Calculated density of states near the Fermi level, maximum atomic spin moment and degree of spin polarisation near the Fermi level for crystals that contain platinum

The values in the table were obtained from PBE calculations in CP2K and cover the density of states near the Fermi level, maximum atomic spin moment and degree of spin polarisation near the Fermi level of 15 crystals that contain platinum. All structures used here had first been relaxed with PBEsol.

| crystal | structure | DOS within 0.2 eV of the Fermi level (states/eV per atom) | max. spin moment of an atom (μB) | degree of spin polarisation (%) |
|---|---|---|---|---|
| CoPtW6 | P4/mmm | 0.9 | 0.66 | 7 |
| MnPd6Pt | P4/mmm | 1.5 | 4.23 | 9 |
| Mn2FeNi4Pt | Pmm2 | 1.0 | 3.48 | 15 |
| Fe3PtB2 | Fmm2 | 0.5 | 2.30 | 20 |
| MnAlAgPt | F-43m | 0.4 | 4.03 | 24 |
| Mn3AlPt4 | Im-3m | 0.5 | 4.20 | 28 |
| Cd6PtRuC2 | P4/mmm | 0.6 | 1.00 | 38 |
| Co3PtSi4 | Amm2 | 0.5 | 0.59 | 39 |
| Fe2PdPt | I4/mmm | 0.6 | 3.03 | 44 |
| Fe4Ni5Pt | P2/m | 0.7 | 2.71 | 50 |
| Fe3Co2Pt | P4/mmm | 0.7 | 2.84 | 55 |
| Fe3Pt | R-3m | 0.8 | 2.82 | 56 |
| CoCuPt | P3m1 | 0.9 | 1.79 | 63 |
| FeNi6Pt | P4/mmm | 1.2 | 3.00 | 66 |
| VPtSi | half-Heusler | 0.7 | 1.19 | 99 |

No clear connection between the degree of spin polarisation near the Fermi level and the maximum atomic spin moment was found in this set. The degree of spin polarisation near the Fermi level ranged from 7 % for CoPtW6 to 99 % for VPtSi, so these two crystals had the lowest and the highest degree of spin polarisation near the Fermi level in the set.